### Crystals that contain zinc compared by volume per atom, effective electron mass and transverse speed of sound

For a first look at crystals that contain zinc, the table shows the volume per atom, effective electron mass and transverse speed of sound of 9 of them, as calculated with PBE in the unnamed code.

| crystal | structure | volume per atom (Å³) | electron mass (mₑ) | transverse speed of sound (km/s) |
|---|---|---|---|---|
| Cs2LaYZn2Te6 | C2/m | 39.04 | 0.4 | 1.2 |
| Zn3CdTe2Se2 | Fmm2 | 27.95 | 0.1 | 2.0 |
| ZnCd2Se2S | I-4m2 | 26.34 | 0.1 | 2.0 |
| Zn6TeSe4S | P3m1 | 23.95 | 0.1 | 2.3 |
| ScZnTlO4 | R3m | 13.62 | 0.2 | 2.6 |
| Mg2Zn3CdO6 | P31m | 12.93 | 0.2 | 2.8 |
| Sc3Zn2GaO8 | R-3m | 11.83 | 0.3 | 3.9 |
| ZnGe2O5 | Cmcm | 11.16 | 0.2 | 3.4 |
| MgZnSiGeO6 | R3 | 9.68 | 0.3 | 4.2 |

Crystals with a larger volume per atom mostly have a lower transverse speed of sound. Here is one case that does not fit: the volume per atom is 11.83 Å³ for Sc3Zn2GaO8 and 11.16 Å³ for ZnGe2O5, while the transverse speed of sound is 3.9 km/s for Sc3Zn2GaO8 and 3.4 km/s for ZnGe2O5, so Sc3Zn2GaO8 has the higher transverse speed of sound of the two. Of all the crystals in the table, MgZnSiGeO6 has the highest transverse speed of sound, 4.2 km/s, and Cs2LaYZn2Te6 has the lowest, 1.2 km/s. The crystals that contain oxygen, 5 in all, have a mean transverse speed of sound of 3.4 km/s, while the other crystals have a mean of 1.9 km/s.